**Band gap and volume per atom for crystals that contain oxygen**

Calculated values (TPSSh, VASP) of the band gap and volume per atom are listed for 8 crystals that contain oxygen.

```
crystal,structure,band gap (eV),volume per atom (Å³)
CaInAsO,P6_3mc,1.4,21.5
GaAgO2,R-3m,1.5,12.1
YInCO,P6_3mc,1.6,15.7
YAlCO,P6_3mc,2.0,13.4
KNbO3,P4mm,2.4,13.0
CsNbO3,P4mm,2.5,18.2
NaNbO3,P4mm,2.6,12.5
CaAlAsO,P6_3mc,2.8,18.7
```

Volume per atom and band gap appear unrelated in these data.